Calculations with SevenNet-l3i5+D3(BJ) in SevenNet gave the mean nearest-neighbour distance, lattice parameter c and Young's modulus of 9 crystals with the wurtzite structure. The table below shows the results.

```
crystal  mean nearest-neighbour distance (Å)  c (Å)  Young's modulus (GPa)
CdTe                                  2.8270   7.57                  28.40
CdSe                                  2.6524   7.09                  32.75
InAs                                  2.6421   7.05                  55.35
CdS                                   2.5401   6.79                  35.39
GaAs                                  2.4546   6.58                  71.03
AlAs                                  2.4498   6.56                  78.52
ZnS                                   2.3310   6.24                  76.62
ZnO                                   1.9893   5.27                 102.33
SiC                                   1.8789   5.04                 311.08
```

Of the crystals in the table, SiC has the highest Young's modulus, at 311.08 GPa. CdTe has the lowest, at 28.40 GPa. The table shows a tendency. The larger the mean nearest-neighbour distance, the lower the Young's modulus, in most cases. InAs goes against this tendency when set beside CdS. Its mean nearest-neighbour distance is larger (2.6421 Å against 2.5401 Å). Its Young's modulus is higher (55.35 GPa against 35.39 GPa).